For 15 point defects in crystals that contain silver we computed the defect formation energy, maximum shift of a host atom and outward shift of the neighbours with PBEsol in VASP 6.6.1, and the results are collected in the table.

| crystal | crystal structure | defect | defect formation energy (eV) | max. shift of a host atom (Å) | mean outward shift of neighbours (Å) |
|---|---|---|---|---|---|
| Ag6AuPd | P4/mmm | Au-on-Pd antisite, cell of 32 atoms | 0.076 | 0.019 | 0.02 |
| Al6Ag | C2/m | Ag-on-Al antisite (next to 2 Ag and 10 Al), cell of 28 atoms | -0.108 | 0.041 | 0.00 |
| AlAg | WC type | Al-on-Ag antisite, cell of 36 atoms | 0.655 | 0.019 | 0.00 |
| CdAg3 | P6_3/mmc | Ag-on-Cd antisite, cell of 24 atoms | -0.012 | 0.016 | -0.01 |
| ZnAg3 | P6_3/mmc | Zn-on-Ag antisite, cell of 24 atoms | 0.079 | 0.072 | -0.02 |
| Ag | hcp | Ag vacancy, cell of 35 atoms | 1.016 | 0.028 | -0.03 |
| Ag3Pt | Cu3Au type | Ag vacancy, cell of 31 atoms | 1.348 | 0.071 | -0.04 |
| LiInAg2 | Heusler | Li vacancy, cell of 31 atoms | 1.555 | 0.041 | -0.04 |
| Mg14AgSb | P-6m2 | Mg vacancy (next to 10 Mg and 2 Sb), cell of 31 atoms | 0.649 | 0.124 | -0.05 |
| InAg6Sn | P4/mmm | Sn vacancy, cell of 31 atoms | 0.928 | 0.107 | -0.05 |
| Ag2O3 | Fdd2 | Ag vacancy, cell of 29 atoms | 3.730 | 0.396 | -0.07 |
| GaInAg2Se4 | C2 | Ga vacancy, +2.4% biaxial strain in the (110) plane, cell of 31 atoms | 3.438 | 0.210 | -0.09 |
| MgCdAg2 | Heusler | Mg vacancy, cell of 31 atoms | 1.666 | 0.094 | -0.09 |
| NaAg2IBr2 | P3m1 | I vacancy, cell of 23 atoms | 2.363 | 0.939 | -0.46 |
| MgAg6Cl8 | Fm-3m | Cl vacancy (6-fold site), cell of 29 atoms | 1.428 | 0.920 | -0.69 |

The maximum shift of a host atom spans the range from 0.016 Å for the Ag-on-Cd antisite in CdAg3 to 0.939 Å for the I vacancy in NaAg2IBr2. The outward shift of the neighbours and the maximum shift of a host atom broadly run against each other here. Where the outward shift of the neighbours is larger, the maximum shift of a host atom is mostly smaller. Compare the Zn-on-Ag antisite in ZnAg3 with the Li vacancy in LiInAg2. Although the Zn-on-Ag antisite in ZnAg3 has a larger outward shift of the neighbours (-0.02 Å versus -0.04 Å), its maximum shift of a host atom is larger (0.072 Å versus 0.041 Å). Another exception appears when the Mg vacancy in Mg14AgSb is compared with the Mg vacancy in MgCdAg2. Although the Mg vacancy in Mg14AgSb has the larger outward shift of the neighbours of the two (-0.05 Å versus -0.09 Å), its maximum shift of a host atom of 0.124 Å is larger than the value of 0.094 Å found for the Mg vacancy in MgCdAg2. The defects are neutral, and their energies refer to atoms exchanged with the pure elements.